For 11 crystals of space group P-6, the formation energy and mean nearest-neighbour distance were calculated with PET-OMAD-S in UPET 0.3.1, and the table gathers the results. The mean atomic mass column is read off the formula, not computed in the runs.

| crystal | formation energy (eV/atom) | mean atomic mass (u) | mean nearest-neighbour distance (Å) |
|---|---|---|---|
| Ta2VN3 | -1.221 | 75.8 | 2.0480 |
| Y3AgTeSeS3 | -1.171 | 75.3 | 2.5499 |
| Sc3V3N8 | -1.142 | 28.6 | 1.8196 |
| Pd6Si2Ge | -0.720 | 85.3 | 2.4769 |
| Ta3B3N8 | -0.681 | 49.1 | 1.6863 |
| La3Mg3Ga2Tl | -0.453 | 92.6 | 3.0069 |
| Pt6SiSn2 | -0.417 | 159.6 | 2.5301 |
| V3In3N8 | -0.311 | 43.5 | 1.8450 |
| Ir6Si2Ge | -0.243 | 142.5 | 2.4015 |
| TaNb2V3C6 | -0.062 | 49.3 | 2.0146 |
| NbVC2 | -0.053 | 42.0 | 2.0138 |

In most rows, mean nearest-neighbour distance and mean atomic mass move together: a larger mean nearest-neighbour distance usually comes with a higher mean atomic mass. Y3AgTeSeS3 and Ir6Si2Ge do not fit the pattern. The mean nearest-neighbour distance of Y3AgTeSeS3, 2.5499 Å, is larger than that of Ir6Si2Ge, 2.4015 Å, but its mean atomic mass is lower: 75.3 u versus 142.5 u.

Calculations of this kind do not show whether all of these crystals can be made. Some of them exist only on paper.